## Bulk modulus, Young's modulus and lattice parameter a in a set of crystals of space group P-3m1 that contain nitrogen

The table lists 10 crystals of space group P-3m1 that contain nitrogen with their bulk modulus, Young's modulus and lattice parameter a, calculated with PET-OMAD-S in UPET.

```
crystal   bulk modulus (GPa)  Young's modulus (GPa)  a (Å)
WMo2N3                353.36                    516   2.83
Y2GaN3                171.98                    109   3.33
ZrTa2N3               289.08                    296   3.13
Zr3HfN4               230.26                    364   3.15
LaAl2N3               176.56                    164   3.10
WMoN2                 359.03                    522   2.83
Ta3WN4                332.51                    537   2.89
Hf2MoN3               272.06                    245   3.23
Zr2HfN3               250.75                    358   3.20
ZrHfTiN3              248.72                    358   3.13
```

Comparing any two crystals, the one with the larger lattice parameter a usually has the lower Young's modulus. For Zr2HfN3 and LaAl2N3, the lattice parameter a is 3.20 Å and 3.10 Å, and the Young's modulus is 358 GPa and 164 GPa. Here the crystal with the larger lattice parameter a has the higher Young's modulus, against the tendency. The 3 crystals that contain tungsten have a mean lattice parameter a of 2.85 Å, the others one of 3.18 Å.